# Films with (10-10) faces compared by electron affinity, ionisation energy and minimum direct gap

The table lists electron affinity, ionisation energy and minimum direct gap for 14 films with (10-10) faces. All values were calculated with HSEsol in VASP 6.6.1. The geometry was not relaxed here. That step used PBE beforehand.

```json
[
  {"crystal": "BP(10-10)", "crystal structure": "wurtzite", "film": "16.6 Å", "electron affinity (eV)": 4.222, "ionisation energy (eV)": 5.356, "minimum direct gap (eV)": 2.1},
  {"crystal": "MgTe(10-10)", "crystal structure": "NiAs type", "film": "11.0 Å", "electron affinity (eV)": 4.134, "ionisation energy (eV)": 6.196, "minimum direct gap (eV)": 2.3},
  {"crystal": "CuCl(10-10)", "crystal structure": "wurtzite", "film": "13.2 Å", "electron affinity (eV)": 4.054, "ionisation energy (eV)": 6.687, "minimum direct gap (eV)": 2.6},
  {"crystal": "Sn2PbS3(10-10)", "crystal structure": "P-3m1", "film": "14.5 Å", "electron affinity (eV)": 4.034, "ionisation energy (eV)": 5.200, "minimum direct gap (eV)": 1.2},
  {"crystal": "Zn2SeS(10-10)", "crystal structure": "P6_3mc", "film": "6.8 Å", "electron affinity (eV)": 3.786, "ionisation energy (eV)": 6.393, "minimum direct gap (eV)": 2.6},
  {"crystal": "ZnS(10-10)", "crystal structure": "P6_3mc", "film": "16.7 Å", "electron affinity (eV)": 3.687, "ionisation energy (eV)": 6.543, "minimum direct gap (eV)": 2.9},
  {"crystal": "Zn3Se2S(10-10)", "crystal structure": "P6_3mc", "film": "6.9 Å", "electron affinity (eV)": 3.558, "ionisation energy (eV)": 6.419, "minimum direct gap (eV)": 2.9},
  {"crystal": "ZnTe(10-10)", "crystal structure": "wurtzite", "film": "11.3 Å", "electron affinity (eV)": 3.428, "ionisation energy (eV)": 5.796, "minimum direct gap (eV)": 2.4},
  {"crystal": "Sc2GaN3(10-10)", "crystal structure": "P-3m1", "film": "10.9 Å", "electron affinity (eV)": 3.040, "ionisation energy (eV)": 4.991, "minimum direct gap (eV)": 2.2},
  {"crystal": "CaMgS2(10-10)", "crystal structure": "R-3m", "film": "6.7 Å", "electron affinity (eV)": 3.032, "ionisation energy (eV)": 5.719, "minimum direct gap (eV)": 2.7},
  {"crystal": "AlN(10-10)", "crystal structure": "wurtzite", "film": "5.4 Å", "electron affinity (eV)": 2.877, "ionisation energy (eV)": 6.558, "minimum direct gap (eV)": 3.8},
  {"crystal": "Sc2AlN3(10-10)", "crystal structure": "P-3m1", "film": "13.4 Å", "electron affinity (eV)": 2.743, "ionisation energy (eV)": 4.547, "minimum direct gap (eV)": 1.8},
  {"crystal": "SiC(10-10)", "crystal structure": "wurtzite", "film": "13.4 Å, H-capped", "electron affinity (eV)": 2.064, "ionisation energy (eV)": 5.575, "minimum direct gap (eV)": 3.9},
  {"crystal": "YAl2N3(10-10)", "crystal structure": "P-3m1", "film": "13.4 Å", "electron affinity (eV)": 1.708, "ionisation energy (eV)": 2.853, "minimum direct gap (eV)": 1.1}
]
```

Crystals with a higher ionisation energy mostly have a larger minimum direct gap as well. The trend is not strict. CuCl(10-10) goes against this. Its ionisation energy is higher than that of SiC(10-10), 6.687 eV against 5.575 eV. Yet its minimum direct gap is smaller: 2.6 eV against 3.9 eV. SiC(10-10) has the largest minimum direct gap in the table, at 3.9 eV. YAl2N3(10-10) has the smallest minimum direct gap, at 1.1 eV.